Table of densities of states near the Fermi level for crystals that contain silicon

Calculations with PBEsol in VASP 6.6.1 gave the densities of states near the Fermi level shown here for 16 crystals that contain silicon. Unlike the other quantities, the mean atomic mass requires no calculation beyond the formula.

| crystal | structure | mean atomic mass (u) | DOS within 0.2 eV of the Fermi level (states/eV per atom) |
|---|---|---|---|
| NiRu2SiGe2 | P3m1 | 72.4 | 0.961 |
| Si2C | I4_1/amd | 22.7 | 0.221 |
| Co2Pt2SiSn3 | Pm | 111.5 | 0.522 |
| Mg2ZnSi2 | P2/c | 34.0 | 0.259 |
| Si2C | Imma | 22.7 | 0.275 |
| CoNiPdSi6 | Imm2 | 43.6 | 0.171 |
| Ir3Si | Cu3Au type | 151.2 | 0.931 |
| ZrW3Si4 | Pmm2 | 94.4 | 0.424 |
| Si4GeC5 | R3m | 24.5 | 0.186 |
| Si4Ge3Sn | P3m1 | 56.1 | 0.094 |
| CoPdSiGe | P2_1 | 66.5 | 0.496 |
| Cd2SiSnO6 | Fm-3m | 46.8 | 0.015 |
| Ti2CoNiPd2Si2 | Pm | 60.3 | 0.676 |
| Ni2Ru2SiGe | P4mm | 70.0 | 1.139 |
| CoIr2Si6 | P-3m1 | 68.0 | 0.323 |
| Ta2Si3Ge3C2 | R3m | 68.8 | 0.588 |

Cd2SiSnO6 has the lowest density of states near the Fermi level in the table, at 0.015 states/eV per atom. The highest density of states near the Fermi level, 1.139 states/eV per atom, is found for Ni2Ru2SiGe. A higher density of states near the Fermi level mostly goes with a higher mean atomic mass in this set. Against the trend, Si2C (Imma), although its density of states near the Fermi level (0.275 states/eV per atom) is higher than that of Si4Ge3Sn (0.094 states/eV per atom), has a mean atomic mass of 22.7 u, which is lower than the 56.1 u of Si4Ge3Sn. Si2C (I4_1/amd) and Cd2SiSnO6 also depart from the tendency. Si2C (I4_1/amd) has the higher density of states near the Fermi level (0.221 states/eV per atom vs. 0.015 states/eV per atom) but the lower mean atomic mass (22.7 u vs. 46.8 u).